I calculated the lattice parameter b and density of 15 crystals of space group Pm that contain nitrogen with PET-OMAD-S+D3(BJ), using UPET, and the table lists the results. Of the quantities listed, only the mean atomic mass is not a calculated value, because it is given by the formula.

| crystal | b (Å) | density (g/cm³) | mean atomic mass (u) |
|---|---|---|---|
| TiSiGeN4 | 3.0513 | 4.104 | 29.2 |
| Si3Ge2SnN8 | 3.0360 | 4.653 | 32.9 |
| GeSn5N8 | 3.3483 | 6.100 | 55.6 |
| ScAl3B4N8 | 2.8177 | 3.411 | 17.6 |
| AlGa2BiN4 | 3.2109 | 7.060 | 53.9 |
| Al2GaInN4 | 3.2002 | 5.238 | 36.8 |
| Si3Ge3N8 | 2.9872 | 4.365 | 29.6 |
| HfSi5N8 | 2.9805 | 4.539 | 30.8 |
| ZrSiGeN4 | 3.1371 | 4.804 | 35.4 |
| Al7InN8 | 3.1419 | 3.977 | 26.0 |
| Y3AlGa3InN8 | 3.4161 | 5.495 | 45.6 |
| ScAl3Ga4N8 | 3.1709 | 4.803 | 32.3 |
| Ga3AlN4 | 3.1478 | 5.533 | 36.5 |
| SiGe5N8 | 3.0429 | 5.026 | 35.9 |
| ScAlGa2N4 | 3.2192 | 4.797 | 33.4 |

Where one crystal has a higher mean atomic mass than another, its lattice parameter b is usually larger too. Si3Ge2SnN8 has a higher mean atomic mass than Al7InN8 (32.9 u against 26.0 u), yet its lattice parameter b is smaller: 3.0360 Å against 3.1419 Å.